**Calculated work function, density of states near the Fermi level, surface energy and mean nearest-neighbour distance of films with (11-20) faces that contain carbon**

Using PBE in the unnamed code, we obtain the work function, density of states near the Fermi level, surface energy and mean nearest-neighbour distance of 11 films with (11-20) faces that contain carbon. The table below lists the results.

```
crystal          crystal structure   film  work function (eV)  DOS within 0.2 eV of the Fermi level (states/eV per atom)  surface energy (J/m²)  mean nearest-neighbour distance (Å)
Al4SiC2(11-20)                R-3m  8.9 Å                4.06                                                       0.07                   1.11                                 2.05
Si5C3(11-20)                   R3m  4.8 Å                4.68                                                       0.26                   1.36                                 1.81
ZrHfCN(11-20)                  R3m  8.2 Å                3.15                                                       0.27                   3.01                                 2.20
HfTiCN(11-20)                  R3m  7.9 Å                3.29                                                       0.29                   3.01                                 2.10
NbSiC2(11-20)                 P3m1  8.0 Å                4.18                                                       0.34                   1.89                                 1.92
HfTi3CN3(11-20)                R3m  7.7 Å                3.19                                                       0.40                   2.77                                 2.05
TaNbCN(11-20)                  R3m  7.9 Å                3.86                                                       0.40                   2.69                                 2.10
TaMoCN(11-20)                 P3m1  4.4 Å                4.05                                                       0.42                   2.73                                 2.10
Nb4PC2S(11-20)               P-6m2  5.0 Å                4.04                                                       0.54                   2.05                                 2.24
In2CN(11-20)                  R-3m  6.7 Å                4.71                                                       0.59                   1.19                                 2.28
Ti2AlC(11-20)             P6_3/mmc  7.7 Å                3.19                                                       0.84                   2.44                                 2.22
```

HfTi3CN3(11-20) and TaMoCN(11-20) have nearly the same surface energy, 2.77 J/m² and 2.73 J/m², but their work function differs clearly: 3.19 eV against 4.05 eV. On the whole, the work function falls as the surface energy rises, with some exceptions. An exception is Si5C3(11-20): its surface energy of 1.36 J/m² is higher than that of Al4SiC2(11-20) (1.11 J/m²), while its work function of 4.68 eV is larger than that of Al4SiC2(11-20) (4.06 eV). For the crystals that contain silicon, 3 in number, the mean surface energy is 1.45 J/m², while the remaining crystals average 2.49 J/m².